The table lists the density, mean nearest-neighbour distance and band gap of 10 crystals of space group P6_222, calculated with AM05 in VASP. The mean atomic mass in the table is not a calculated result but follows directly from the formula. Band gaps calculated with AM05 are usually smaller than measured ones.

```
crystal  mean atomic mass (u)  density (g/cm³)  mean nearest-neighbour distance (Å)  band gap (eV)
CO2                        15            3.003                               1.3882          6.185
SiO2                       20            2.391                               1.6177          5.699
TiO2                       27            2.235                               1.8094          3.371
GeO2                       35            3.515                               1.7343          3.303
SnO2                       50            3.656                               1.9334          1.990
MoSn2                     111            9.690                               2.8781          0.203
WC2                        69           13.334                               2.1392          0.000
MoC2                       40            7.831                               2.1162          0.000
TaAl2                      78            7.915                               2.7054          0.000
MoPb2                     170           13.210                               2.9535          0.000
```

The mean nearest-neighbour distance of MoPb2, 2.9535 Å, is the largest value in the table, and that of CO2, 1.3882 Å, is the smallest. The mean nearest-neighbour distance and the mean atomic mass tend to rise together: a larger mean nearest-neighbour distance usually goes with a higher mean atomic mass. TiO2 goes against this tendency: its mean nearest-neighbour distance is larger than that of GeO2 (1.8094 Å against 1.7343 Å), yet its mean atomic mass is lower (27 u against 35 u).